Ran 11 films with (001) faces in VASP 6.6.1 with PBEsol. The table lists the resulting surface energy, ionisation energy and electron affinity.

| crystal | crystal structure | film | surface energy (J/m²) | ionisation energy (eV) | electron affinity (eV) |
|---|---|---|---|---|---|
| SnSe(001) | rock salt | 14.9 Å | 0.247 | 4.057 | 4.0 |
| CoSbS(001) | P2_13 | 5.8 Å | 0.929 | 4.481 | 4.4 |
| ScTaO4(001) | P2_1 | 10.3 Å | 1.769 | 4.551 | 1.3 |
| SrS(001) | rock salt | 12.0 Å | 0.439 | 4.564 | 2.2 |
| YWN3(001) | C2/c | 8.7 Å | 1.653 | 5.628 | 4.0 |
| SiN2(001) | Pa-3 | 6.7 Å | 2.554 | 5.821 | 2.7 |
| MgTi2O5(001) | Cmcm | 10.0 Å | 1.288 | 6.131 | 3.9 |
| TiSiO4(001) | P2_1 | 4.8 Å | 1.258 | 6.291 | 5.3 |
| CdSe2O5(001) | C2/c | 10.4 Å | 0.208 | 6.630 | 3.5 |
| BiVO4(001) | I4_1/a | 8.7 Å | 0.479 | 7.169 | 5.2 |
| MgTaNbO6(001) | P-42_1m | 9.2 Å | 2.086 | 7.629 | 5.8 |

Checked ionisation energy against surface energy. No clear relation in this set. ScTaO4(001) and SrS(001) have nearly the same ionisation energy (4.551 eV and 4.564 eV). Their surface energies differ clearly: 1.769 J/m² and 0.439 J/m².